Crystals that contain iodine: density and volume per atom

Using SevenNet 0.13.0 at the SevenNet-l3i5 level, we obtain the density and volume per atom for 13 crystals that contain iodine. The table below summarizes them. The formula of each crystal fixes its mean atomic mass, so this column is not a computed result.

| crystal | structure | density (g/cm³) | volume per atom (Å³) | mean atomic mass (u) |
|---|---|---|---|---|
| AlI3O9 | P6_3 | 4.8 | 14.8 | 42.44 |
| VCr2As2I2 | C2/m | 5.6 | 23.8 | 79.80 |
| Na4I2O | I4/mmm | 3.4 | 25.5 | 51.68 |
| Cu5AgI6 | Pm | 5.6 | 29.1 | 98.92 |
| Mg2PI | R3m | 2.9 | 29.9 | 51.62 |
| KMnI3 | P6_3/mmc | 4.0 | 39.6 | 94.95 |
| Cs2HfI3Cl3 | R3m | 4.0 | 42.7 | 103.48 |
| CsIBr2 | R-3m | 4.0 | 43.3 | 104.90 |
| CsRb3ICl3 | Pm-3m | 3.0 | 43.6 | 77.82 |
| Rb2HfI6 | Fm-3m | 4.5 | 45.9 | 123.43 |
| CsTlI2 | P-3m1 | 4.8 | 51.5 | 147.77 |
| Cs2TlBiI6 | Fm-3m | 4.5 | 52.7 | 144.06 |
| CsRbSr2I6 | P4/mmm | 3.6 | 53.7 | 115.50 |

As a rule, though not without exception, the crystals with the higher mean atomic mass also show the larger volume per atom. One exception concerns VCr2As2I2 and Mg2PI: VCr2As2I2 has the higher mean atomic mass, 79.80 u compared with 51.62 u, but its volume per atom, 23.8 Å³, is smaller than the 29.9 Å³ of Mg2PI. The 6 crystals that contain caesium have a mean volume per atom of 47.9 Å³, the others one of 29.8 Å³. The volume per atom spans a range from 14.8 Å³ for AlI3O9 to 53.7 Å³ for CsRbSr2I6.